Transverse speed of sound, density, Young's modulus and bulk modulus across crystals of 5 elements

Ran 19 crystals of 5 elements in the unnamed plane-wave code with PBEsol. The table lists the resulting transverse speed of sound, density, Young's modulus and bulk modulus.

| crystal | transverse speed of sound (km/s) | density (g/cm³) | Young's modulus (GPa) | bulk modulus (GPa) |
|---|---|---|---|---|
| Cs2LiGaHF5 (Cm) | 1.5 | 4.35 | 26.76 | 23.6 |
| BaNa4SrCd2Sb4 (Pm) | 1.7 | 4.81 | 37.95 | 30.9 |
| MgZnCd2TeSe3 (P1) | 1.8 | 5.12 | 45.73 | 50.1 |
| Mg2ZnHgTeS3 (Cm) | 2.0 | 4.57 | 49.77 | 55.2 |
| Zn3In3As2PTe3 (Cm) | 2.1 | 5.54 | 65.73 | 54.0 |
| BaSrCa2Sb2O (I4mm) | 2.5 | 4.74 | 72.32 | 44.8 |
| ZnCuAgGeS4 (I-4) | 2.4 | 4.66 | 73.84 | 78.0 |
| Al2In4SbAs4P (P1) | 2.4 | 5.00 | 75.63 | 59.7 |
| AlGa3Cd4As4S4 (R3m) | 2.4 | 4.91 | 76.09 | 65.2 |
| ZnCdSn2As2P2 (P1) | 2.4 | 5.21 | 79.92 | 62.6 |
| Sr2TiTaNi2As4 (C222) | 2.1 | 6.89 | 80.33 | 75.9 |
| BaSrCu2S2F2 (P4mm) | 2.5 | 5.47 | 90.11 | 72.6 |
| Al2Ga2SbAs2P (P2) | 3.0 | 4.37 | 98.24 | 68.2 |
| NaLi2Lu3Rh3Sb3 (Imm2) | 2.4 | 9.75 | 139.32 | 106.9 |
| AlB2SbAsP (Cm) | 4.0 | 4.42 | 171.33 | 101.0 |
| TiZn3NiSiO8 (R3m) | 3.4 | 5.42 | 172.09 | 192.4 |
| ZrHfSiGeO8 (I-4) | 3.8 | 6.87 | 258.79 | 236.6 |
| BaSrTiNbO6 (Pmmm) | 4.2 | 6.03 | 261.99 | 182.7 |
| Ti2Al2RhIrRu2 (I4mm) | 3.4 | 9.75 | 292.22 | 231.1 |

- The transverse speed of sound of BaSrTiNbO6 is the highest here, 4.2 km/s. That of Cs2LiGaHF5 is the lowest, 1.5 km/s.
- Sorting by Young's modulus roughly sorts by transverse speed of sound too. A higher Young's modulus mostly goes with a higher transverse speed of sound.
- Compare Sr2TiTaNi2As4 and BaSrCa2Sb2O. Sr2TiTaNi2As4 has the higher Young's modulus, 80.33 GPa against 72.32 GPa. But its transverse speed of sound is lower, 2.1 km/s against 2.5 km/s.
- The 4 crystals that contain oxygen average 3.5 km/s in transverse speed of sound. The others average 2.4 km/s.